Table: maximum zone-centre phonon frequency without LO shift, lattice parameter a and density for crystals with the half-Heusler structure

The table lists 13 crystals with the half-Heusler structure. For each, the maximum zone-centre phonon frequency without LO shift, lattice parameter a and density come from PET-OMat-S calculations run in UPET.

| crystal | max. phonon at Γ, no LO shift (cm⁻¹) | a (Å) | density (g/cm³) |
|---|---|---|---|
| LaNiBi | 132.0 | 6.73 | 8.842 |
| HfPtSn | 161.8 | 6.38 | 12.596 |
| MnPtAs | 190.5 | 6.01 | 9.945 |
| PtWSi | 203.9 | 5.94 | 12.905 |
| PdMoSi | 223.5 | 5.91 | 7.412 |
| TiCoAs | 274.1 | 5.61 | 6.842 |
| AlNiCu | 288.4 | 5.56 | 5.761 |
| NbNiSi | 296.2 | 5.67 | 6.534 |
| TaNiSi | 302.6 | 5.66 | 9.823 |
| LiCdN | 314.6 | 5.39 | 5.652 |
| VNiSi | 334.4 | 5.47 | 5.590 |
| CoSiC | 366.0 | 5.01 | 5.222 |
| CdHF | 525.0 | 5.38 | 5.640 |

Of the crystals in the table, CdHF has the highest maximum zone-centre phonon frequency without LO shift, 525.0 cm⁻¹, and LaNiBi the lowest maximum zone-centre phonon frequency without LO shift, 132.0 cm⁻¹. There is a tendency for the maximum zone-centre phonon frequency without LO shift to be lower in crystals whose lattice parameter a is larger. Not every pair follows the tendency. NbNiSi has a larger lattice parameter a than TiCoAs (5.67 Å against 5.61 Å), yet its maximum zone-centre phonon frequency without LO shift of 296.2 cm⁻¹ is higher than the 274.1 cm⁻¹ of TiCoAs.